# Data set: density and volume per atom of crystals with the hcp structure

The table below collects the density and volume per atom for 12 crystals with the hcp structure. Every value comes from a PBEsol calculation carried out in the unnamed plane-wave code.

| crystal | density (g/cm³) | volume per atom (Å³) |
|---|---|---|
| V | 6.36 | 13.3 |
| Tc | 11.51 | 14.0 |
| Pd | 12.09 | 14.6 |
| S | 3.33 | 16.0 |
| Ti | 4.75 | 16.7 |
| Ga | 6.50 | 17.8 |
| Nb | 8.55 | 18.0 |
| Li | 0.57 | 20.2 |
| Ce | 9.71 | 24.0 |
| Sn | 7.51 | 26.3 |
| Lu | 10.57 | 27.6 |
| Ba | 3.95 | 57.8 |

Among the crystals listed, the highest density belongs to Pd (12.09 g/cm³) and the lowest density to Li (0.57 g/cm³). No clear trend connects the volume per atom with the density here. The density of a crystal follows from two quantities, the mean atomic mass and the volume per atom, as their quotient. When mass is given in u and volume in Å³, a factor of 1.6605 converts the result to g/cm³.